**Computed density of states at the Fermi level and formation energy of crystals of space group Cm**

For 14 crystals of space group Cm, the table reports the density of states at the Fermi level and formation energy. These are calculated values: VASP was used with PBE throughout. The mean atomic mass depends only on the formula and is listed for reference, not as a calculated result.

<table>
<tr><th>crystal</th><th>DOS at the Fermi level (states/eV per atom)</th><th>formation energy (eV/atom)</th><th>mean atomic mass (u)</th></tr>
<tr><td>Ga2Sb2AsN3</td><td>0.01</td><td>0.12</td><td>62</td></tr>
<tr><td>ZnGeO3</td><td>0.03</td><td>-1.41</td><td>37</td></tr>
<tr><td>ZnSnO3</td><td>0.04</td><td>-1.37</td><td>46</td></tr>
<tr><td>Si2Ge3Sn3</td><td>0.04</td><td>0.15</td><td>79</td></tr>
<tr><td>Al2Ga2AsN3</td><td>0.07</td><td>-0.46</td><td>39</td></tr>
<tr><td>MgMnGe2N4</td><td>0.12</td><td>0.01</td><td>35</td></tr>
<tr><td>Ga2In2AsN3</td><td>0.12</td><td>0.03</td><td>61</td></tr>
<tr><td>ZnCdNi2O4</td><td>0.22</td><td>-0.79</td><td>45</td></tr>
<tr><td>Ge5Pb3</td><td>0.22</td><td>0.24</td><td>123</td></tr>
<tr><td>LuZrAu3Pt</td><td>0.37</td><td>-0.88</td><td>175</td></tr>
<tr><td>SiSn</td><td>0.43</td><td>0.34</td><td>73</td></tr>
<tr><td>MgCoGe2N4</td><td>0.61</td><td>0.15</td><td>36</td></tr>
<tr><td>ZnCdCu2O4</td><td>0.75</td><td>-0.75</td><td>46</td></tr>
<tr><td>Fe2Co3Ni</td><td>0.97</td><td>0.02</td><td>58</td></tr>
</table>

The density of states at the Fermi level ranges from 0.01 states/eV per atom for Ga2Sb2AsN3 to 0.97 states/eV per atom for Fe2Co3Ni. The density of states at the Fermi level does not follow the formation energy in any clear way here. Among the crystals, 3 contain arsenic. Their mean density of states at the Fermi level is 0.07 states/eV per atom, compared with 0.35 states/eV per atom for the others.

Some of these crystals exist only on paper, and calculations of this kind do not show which of them can be made.